For 9 crystals of space group P1 that contain sulfur I computed the formation energy, lattice parameter c, mean nearest-neighbour distance and lattice parameter b with r2SCAN+D3(BJ) in the unnamed plane-wave code. The table gives the results.

<table>
<tr><th>crystal</th><th>formation energy (eV/atom)</th><th>c (Å)</th><th>mean nearest-neighbour distance (Å)</th><th>b (Å)</th></tr>
<tr><td>GeSn3Se2S6</td><td>−0.4563</td><td>8.1449</td><td>2.3510</td><td>6.46</td></tr>
<tr><td>Zr4Se5S3</td><td>−1.6113</td><td>6.6137</td><td>2.6286</td><td>6.45</td></tr>
<tr><td>Zr4Se3S5</td><td>−1.7006</td><td>6.5227</td><td>2.5813</td><td>6.43</td></tr>
<tr><td>Ge3SnSe2S6</td><td>−0.4398</td><td>8.0503</td><td>2.2594</td><td>6.23</td></tr>
<tr><td>Ti3Te4S2</td><td>−0.9529</td><td>6.9773</td><td>2.5689</td><td>6.22</td></tr>
<tr><td>AsTeS2</td><td>−0.1035</td><td>8.7453</td><td>2.3051</td><td>5.95</td></tr>
<tr><td>GaAg2BSe3S</td><td>−0.3777</td><td>6.4007</td><td>2.1764</td><td>5.89</td></tr>
<tr><td>GaAg2BSeS3</td><td>−0.4879</td><td>6.1490</td><td>2.1428</td><td>5.75</td></tr>
<tr><td>AlInSO2</td><td>−1.9681</td><td>6.4222</td><td>1.9630</td><td>5.47</td></tr>
</table>

In general, where the mean nearest-neighbour distance is larger, the lattice parameter b tends to be larger too. An exception to this tendency: Zr4Se3S5 has a mean nearest-neighbour distance of 2.5813 Å, above the 2.3510 Å of GeSn3Se2S6, but its lattice parameter b (6.43 Å) is smaller than that of GeSn3Se2S6 (6.46 Å). GeSn3Se2S6 has the largest lattice parameter b in the table (6.46 Å), and AlInSO2 has the smallest lattice parameter b (5.47 Å). For the 6 crystals that contain selenium, the lattice parameter b averages 6.20 Å, while the others average 5.88 Å.